Calculated maximum zone-centre phonon frequency without LO shift, formation energy, shear modulus and Debye temperature of crystals that contain lithium

Listed below are 17 crystals that contain lithium together with their maximum zone-centre phonon frequency without LO shift, formation energy, shear modulus and Debye temperature. These values were obtained from PBEsol calculations in Quantum ESPRESSO.

| crystal | max. phonon at Γ, no LO shift (cm⁻¹) | formation energy (eV/atom) | shear modulus (GPa) | elastic Debye temperature (K) |
|---|---|---|---|---|
| LiI (wurtzite) | 307.23 | -1.3716 | 4.6 | 122 |
| LiSbTe2 (R-3m) | 220.06 | -0.4391 | 21.8 | 212 |
| BaLiAs (P-6m2) | 360.55 | -0.9610 | 24.5 | 256 |
| Li2TaNbO6 (Amm2) | 881.71 | -2.5484 | 15.3 | 257 |
| Li2HgGeO4 (C222_1) | 718.20 | -1.5763 | 22.3 | 282 |
| LiAgS (half-Heusler) | 274.41 | -0.6928 | 22.6 | 283 |
| LiTlC (half-Heusler) | 327.65 | 0.7651 | 56.7 | 346 |
| NaLiCl2 (P4/mmm) | 244.24 | -1.8280 | 18.2 | 357 |
| Li2SnO3 (Cmc2_1) | 683.78 | -1.8255 | 27.8 | 375 |
| Ba2LiBrO6 (Fm-3m) | 606.47 | -1.5326 | 47.7 | 403 |
| Li2AlRu (F-43m) | 455.11 | -0.1117 | 41.2 | 427 |
| LiBiO3 (R3c) | 609.82 | -1.2385 | 65.7 | 429 |
| LiInC (half-Heusler) | 411.30 | 0.3995 | 79.3 | 520 |
| Li2S (antifluorite) | 384.80 | -1.3666 | 33.6 | 593 |
| LiGaC (half-Heusler) | 539.19 | 0.1013 | 125.2 | 765 |
| LiMgN (half-Heusler) | 492.13 | -0.7210 | 84.8 | 888 |
| LiAlO2 (I4_1/amd) | 637.62 | -2.7712 | 132.3 | 1016 |

The data indicate that Debye temperature and shear modulus tend to increase together. A higher Debye temperature is mostly accompanied by a higher shear modulus. One exception is NaLiCl2, compared with BaLiAs. Although the Debye temperature of NaLiCl2 is higher (357 K against 256 K), its shear modulus (18.2 GPa) is lower than that of BaLiAs (24.5 GPa). At 1016 K, the Debye temperature of LiAlO2 is the highest in this set. That of LiI, at 122 K, is the lowest. Where only one element changes, moving down a group of the periodic table, the Debye temperature falls at each step: LiGaC 765 K, LiInC 520 K, LiTlC 346 K.